Results for crystals that contain tantalum: effective hole mass and band gap

For 11 crystals that contain tantalum, the effective hole mass and band gap were calculated with PBE using GPAW, and the results are collected in the table below. Note on the mean atomic mass: it follows from the composition and is not an output of the calculations.

| crystal | mean atomic mass (u) | hole mass (mₑ) | band gap (eV) |
|---|---|---|---|
| Ba2TaBiO6 (Fm-3m) | 76 | 0.366 | 2.6 |
| Y2ScTaO7 (Cmmm) | 47 | 1.609 | 3.2 |
| TaNbH2O6 (R3) | 37 | 1.045 | 2.4 |
| Li4TaNb3O12 (R3) | 34 | 2.035 | 3.3 |
| Li4Ta3NbO12 (R3) | 43 | 3.011 | 3.4 |
| LuTa2BiSe8 (Cm) | 115 | 0.909 | 0.5 |
| YTaO4 (P2_1) | 56 | 1.882 | 3.2 |
| TaNb3N4O4 (Cm) | 48 | 1.876 | 1.7 |
| ScTaO4 (P-4m2) | 48 | 1.306 | 2.6 |
| TaCu2AgTe2S2 (P2) | 92 | 0.575 | 1.3 |
| LaTaSn2O6 (R-3) | 65 | 0.716 | 2.5 |

Of the crystals listed, Li4Ta3NbO12 has the largest effective hole mass (3.011 mₑ) and Ba2TaBiO6 the smallest (0.366 mₑ). There is a broad tendency for a larger effective hole mass to go with a lower mean atomic mass. For YTaO4 and TaNbH2O6 the pattern is reversed: YTaO4 has the larger effective hole mass (1.882 mₑ vs 1.045 mₑ) but the higher mean atomic mass (56 u vs 37 u). The comparison of LuTa2BiSe8 with Ba2TaBiO6 also runs counter to the trend. With 0.909 mₑ, LuTa2BiSe8 has the larger effective hole mass (the value for Ba2TaBiO6 is 0.366 mₑ), but its mean atomic mass of 115 u is higher than the 76 u obtained for Ba2TaBiO6. The mean effective hole mass is 1.992 mₑ among the 4 crystals that contain niobium and 1.052 mₑ among the rest.